A table of Fermi velocities for crystals of two elements

The Fermi velocities given below for 12 crystals of two elements come from calculations with LDA in Elk. Each structure was first relaxed with PBE, and these calculations started from the result. The mean atomic mass needs no calculation, as it follows from the formula alone.

| crystal | mean atomic mass (u) | mean Fermi velocity (×10⁵ m/s) |
|---|---|---|
| CeMg (CsCl type) | 82.21 | 0.858 |
| YZr3 (Cu3Au type) | 90.64 | 3.598 |
| Cd2Bi (P6/mmm) | 144.60 | 8.463 |
| WMo (Cmmm) | 139.90 | 7.558 |
| CeZr3 (Cu3Au type) | 103.45 | 3.043 |
| Al2Cu (antifluorite) | 39.17 | 11.285 |
| Mg2Bi (P6/mmm) | 85.86 | 8.804 |
| AlAs (NiAs type) | 50.95 | 6.766 |
| NbGa3 (I4/mmm) | 75.52 | 3.308 |
| Ag2Cl (CdI2 type) | 83.73 | 8.375 |
| Zn2Bi (P6/mmm) | 113.25 | 11.283 |
| Al2Co (I4/mmm) | 37.63 | 3.295 |

Sorting the crystals by mean atomic mass gives no clear ordering of the Fermi velocity. Although the mean atomic mass is almost identical for CeMg (82.21 u) and Ag2Cl (83.73 u), the Fermi velocity is 0.858 ×10⁵ m/s for the former and 8.375 ×10⁵ m/s for the latter.